For 11 crystals that contain gallium, the band gaps were calculated with revTPSS using VASP, and the results are collected in the table below. Note on method: the structures were relaxed with PBEsol ahead of, and independently of, the calculations reported here. The mean atomic mass is not a calculated result but follows directly from the chemical formula.

| crystal | structure | band gap (eV) | mean atomic mass (u) |
|---|---|---|---|
| Ga4InSb5 | R3m | 0.00 | 100 |
| Ga3InAs4 | P-43m | 0.26 | 78 |
| GaIn3AsP3 | Pmm2 | 0.59 | 73 |
| AlGaInAs3 | Pmn2_1 | 0.55 | 73 |
| AlGaSbN | R3m | 0.00 | 58 |
| GaInS3 | C2/m | 0.55 | 56 |
| Y2ScGaN4 | R3m | 0.53 | 44 |
| GaBAsN | Pmm2 | 0.00 | 42 |
| VGaS4 | Cmcm | 0.56 | 41 |
| AlGa5N6 | Cm | 2.13 | 38 |
| MnGa2GeO6 | P-6m2 | 0.00 | 36 |

There is no evident trend linking the mean atomic mass to the band gap across these entries. The 3 crystals that contain aluminium have a mean band gap of 0.89 eV, against 0.31 eV for the rest.